The table below lists the band gap, volume per atom and density of 10 crystals of space group R-3m, all calculated with r2SCAN+D4 in VASP.

```json
[
  {"crystal": "MgI2", "band gap (eV)": 3.897, "volume per atom (Å³)": 34.9, "density (g/cm³)": 4.4},
  {"crystal": "CdCl2", "band gap (eV)": 4.119, "volume per atom (Å³)": 24.9, "density (g/cm³)": 4.1},
  {"crystal": "B6P", "band gap (eV)": 2.693, "volume per atom (Å³)": 8.6, "density (g/cm³)": 2.6},
  {"crystal": "Bi2Te2S", "band gap (eV)": 0.639, "volume per atom (Å³)": 32.1, "density (g/cm³)": 7.3},
  {"crystal": "Sb2Te3", "band gap (eV)": 0.329, "volume per atom (Å³)": 33.0, "density (g/cm³)": 6.3},
  {"crystal": "As", "band gap (eV)": 0.000, "volume per atom (Å³)": 21.8, "density (g/cm³)": 5.7},
  {"crystal": "B6As", "band gap (eV)": 2.891, "volume per atom (Å³)": 9.2, "density (g/cm³)": 3.6},
  {"crystal": "Bi", "band gap (eV)": 0.000, "volume per atom (Å³)": 35.8, "density (g/cm³)": 9.7},
  {"crystal": "LiAlO2", "band gap (eV)": 7.591, "volume per atom (Å³)": 7.9, "density (g/cm³)": 3.5},
  {"crystal": "BiTe", "band gap (eV)": 0.000, "volume per atom (Å³)": 32.7, "density (g/cm³)": 8.5}
]
```

The largest volume per atom in the table belongs to Bi (35.8 Å³). The smallest belongs to LiAlO2 (7.9 Å³). Now compare volume per atom with density. On the whole, the crystals with a larger volume per atom are also the ones whose density is higher.

A departure from this is found for MgI2 and Bi2Te2S. Although the volume per atom of MgI2 is larger (34.9 Å³ versus 32.1 Å³), its density is lower (4.4 g/cm³ versus 7.3 g/cm³). To get the density, divide the mean atomic mass (in u) by the volume per atom (in Å³) and multiply by 1.6605. The result is in g/cm³.